Table of density and mean nearest-neighbour distance for crystals that contain titanium

This table holds calculated density and mean nearest-neighbour distance for 9 crystals that contain titanium. The method was PET-OMAD-S, run in UPET. Unlike the other columns, the mean atomic mass is fixed by the formula. It was not calculated.

| crystal | structure | density (g/cm³) | mean nearest-neighbour distance (Å) | mean atomic mass (u) |
|---|---|---|---|---|
| TiTa | WC type | 10.920 | 2.896 | 114 |
| TiMo3Ge8 | Pm | 8.126 | 2.586 | 76 |
| Ti6AlSiC4 | P-6m2 | 4.469 | 2.202 | 33 |
| Ti2Ta2NbC5 | R3m | 9.613 | 2.184 | 61 |
| Ti3AlN4 | Pm-3m | 5.133 | 2.093 | 28 |
| Ca2TiSiO6 | P4/mmm | 4.109 | 1.963 | 25 |
| LuTi3H8 | Pm-3m | 5.896 | 1.934 | 27 |
| HfTiO4 | I4_1/amd | 6.711 | 1.843 | 48 |
| TiO2 | P6_3/mmc | 1.835 | 1.804 | 27 |

The mean nearest-neighbour distance is largest for TiTa and smallest for TiO2. The values are 2.896 Å and 1.804 Å. Crystals with a higher mean atomic mass mostly have a larger mean nearest-neighbour distance as well. HfTiO4 is an exception. Its mean atomic mass is higher than that of Ti3AlN4, 48 u against 28 u. Yet its mean nearest-neighbour distance is smaller, 1.843 Å against 2.093 Å.